The following table collects calculated elastic constant C33, transverse speed of sound and maximum zone-centre phonon frequency without LO shift for 10 crystals that contain nickel. We obtain them with MACE-MPA-0 in MACE. Calculations of this kind do not show whether all of these crystals can be made, and some of them exist only on paper.

```
crystal             C33 (GPa)  transverse speed of sound (km/s)  max. phonon at Γ, no LO shift (cm⁻¹)
Ni3PdSi4 (R3)           242.4                              2.74                                 347.9
CoNiMoSi6 (I4mm)        243.9                              3.45                                 393.3
NiSn2 (P-3m1)           111.3                              1.06                                 192.9
InNi2Cu (P4/mmm)        166.8                              2.56                                 222.7
AlCdNi6C2 (P4/mmm)      279.1                              2.85                                 562.9
Ni2Pd (I4/mmm)          239.0                              2.86                                 241.1
CoNiPtSi6 (I4mm)        212.5                              2.43                                 345.5
ZrNiRuSi2 (I-4m2)       323.6                              3.47                                 449.5
Mn2CoNiSb2 (R3m)        197.1                              2.84                                 223.4
Fe7Ni2 (P-31m)          262.4                              1.93                                 199.2
```

The lowest maximum zone-centre phonon frequency without LO shift belongs to NiSn2 (192.9 cm⁻¹), the highest maximum zone-centre phonon frequency without LO shift to AlCdNi6C2 (562.9 cm⁻¹). The maximum zone-centre phonon frequency without LO shift and the transverse speed of sound tend to rise together: a higher maximum zone-centre phonon frequency without LO shift usually comes with a higher transverse speed of sound. Ni3PdSi4 runs against this tendency: its maximum zone-centre phonon frequency without LO shift is higher than that of Ni2Pd (347.9 cm⁻¹ against 241.1 cm⁻¹), yet its transverse speed of sound is lower (2.74 km/s against 2.86 km/s).